**Crystals that contain antimony: density and volume per atom**

For 20 crystals that contain antimony, the table gives the density and volume per atom calculated with SevenNet-0 in SevenNet 0.13.0. No calculation is involved in the mean atomic mass, which is taken from the formula.

```
crystal,structure,mean atomic mass (u),density (g/cm³),volume per atom (Å³)
Li6SbAs,R-3m,30,3.128,15.8
Al2B2SbAsP2,Cm,42,3.816,18.2
Al4BSb5,Imm2,73,4.412,27.4
AlGaSbAs,Pmm2,73,4.558,26.7
Zn2Sn2SbP3,C2,73,4.800,25.2
Sr2Ti2Sb2OF2,I4/mmm,63,5.245,20.0
Ga4Sb3As,R3m,90,5.253,28.4
Ga4Sb3As,Cm,90,5.262,28.4
GaInSbAs,Pmn2_1,95,5.359,29.5
Ba3Cd2Sb4,C2/m,125,5.686,36.5
Sb2TeS2,I4/mmm,87,5.706,25.3
SbO2,rutile,51,6.202,13.7
CaZrNi2Sb2,R3m,82,6.508,20.9
CeSb,rock salt,131,6.720,32.4
CrSb,NiAs type,87,7.023,20.5
MnSb,NiAs type,88,7.236,20.3
In2Cu2SnSb,P-4m2,100,7.296,22.7
MnNiSb,half-Heusler,78,7.527,17.3
BiSbO4,C2/c,66,7.793,14.0
NiSb,NiAs type,90,8.540,17.5
```

In most cases, the crystals whose mean atomic mass is higher also have a larger volume per atom. Not every pair follows this. For NiSb, the mean atomic mass is higher than for Al4BSb5 (90 u against 73 u), but the volume per atom is smaller (17.5 Å³ against 27.4 Å³). Of the crystals in the table, 3 contain oxygen. Their mean volume per atom is 15.9 Å³, while the remaining ones average 24.3 Å³. The largest volume per atom in the table belongs to Ba3Cd2Sb4 (36.5 Å³), the smallest to SbO2 (13.7 Å³).